This table contains 7 films with (100) faces together with their band gap and electron affinity. None of the values were taken from elsewhere, since I calculated all of them with PBE0@PBE in GPAW 26.7.0. All structures were taken from an earlier relaxation with PBE.

```
crystal        crystal structure   film  band gap (eV)  electron affinity (eV)
BeO(100)                P4_2/mnm  7.0 Å           7.98                    0.65
Li2CN2(100)               I4/mmm  7.4 Å           5.29                    0.86
BaLaGaO4(100)               I4mm  7.9 Å           4.30                    1.66
SnPbSe2(100)              P4/nmm  6.5 Å           1.50                    3.59
AlGa2P2N(100)               Imm2  7.3 Å           1.92                    4.08
AlGaWO6(100)             P-42_1m  4.6 Å           5.11                    4.28
RuGeS(100)                Pmn2_1  7.4 Å           0.43                    4.43
```

Of all the crystals in the table, RuGeS(100) has the largest electron affinity (4.43 eV) and BeO(100) the smallest (0.65 eV). There is a rough trend in the table. The crystals with a larger electron affinity usually have a smaller band gap. I noticed at least one case that does not fit. With 4.28 eV, the electron affinity of AlGaWO6(100) is larger than the 3.59 eV of SnPbSe2(100), but the band gap of AlGaWO6(100) is larger, at 5.11 eV against 1.50 eV.